For 6 films with (10-10) faces, we calculated the minimum direct gap and ionisation energy with LDA in SIESTA, and the results are listed in the table.

```
crystal,crystal structure,film,minimum direct gap (eV),ionisation energy (eV)
GeSn(10-10),wurtzite,"11.1 Å, H-capped",0.55,4.4
AlP(10-10),wurtzite,16.7 Å,1.80,5.6
Al2S3(10-10),R-3c,5.2 Å,2.76,6.5
ZnSe(10-10),–,"10 Å, Se at the surface",1.81,6.1
InP(10-10),wurtzite,10.9 Å,1.09,5.2
CaMgS2(10-10),R-3m,4.5 Å,2.34,5.1
```

The ionisation energy runs from 4.4 eV for GeSn(10-10) up to 6.5 eV for Al2S3(10-10). A higher ionisation energy usually goes with a larger minimum direct gap in this table. This is a tendency, and it has exceptions. A counterexample is AlP(10-10), which has a higher ionisation energy than CaMgS2(10-10) (5.6 eV against 5.1 eV) and still a minimum direct gap that is smaller (1.80 eV against 2.34 eV).